### Computed volume per atom and formation energy for crystals that contain tungsten

Calculated volume per atom and formation energy (method PBE+rVV10L, code VASP) are tabulated for 14 crystals that contain tungsten.

\begin{tabular}{lrrr}
\hline
crystal & structure & volume per atom (Å³) & formation energy (eV/atom) \\
\hline
HfWO4 & P4/mmm & 10.36 & -2.489 \\
WSi2 & I4/mmm & 13.58 & -0.375 \\
WGe2 & I4/mmm & 15.38 & 0.034 \\
NbV2WGe8 & Pmmm & 15.42 & -0.164 \\
TaNbW2 & P4/mmm & 16.89 & -0.069 \\
VWSi & half-Heusler & 17.04 & 0.571 \\
WAs2 & I4/mmm & 18.29 & 0.213 \\
ZrWS4 & P-6m2 & 20.33 & -1.073 \\
ReWTe2Se2 & P3m1 & 22.76 & -0.092 \\
WMoTe2Se2 & P3m1 & 22.98 & -0.361 \\
WMoTe2Se2 & P-6m2 & 23.05 & -0.340 \\
WTeSe & P-3m1 & 23.20 & -0.272 \\
TiWTe2Se2 & P3m1 & 23.85 & -0.528 \\
TaWTe2Se2 & P3m1 & 23.87 & -0.400 \\
\hline
\end{tabular}

TaWTe2Se2 has the largest volume per atom in the table (23.87 Å³), and HfWO4 has the smallest volume per atom (10.36 Å³). There is no clear relation between formation energy and volume per atom in this table. The 6 crystals that contain selenium have a mean volume per atom of 23.29 Å³. For the others, the mean is 15.91 Å³.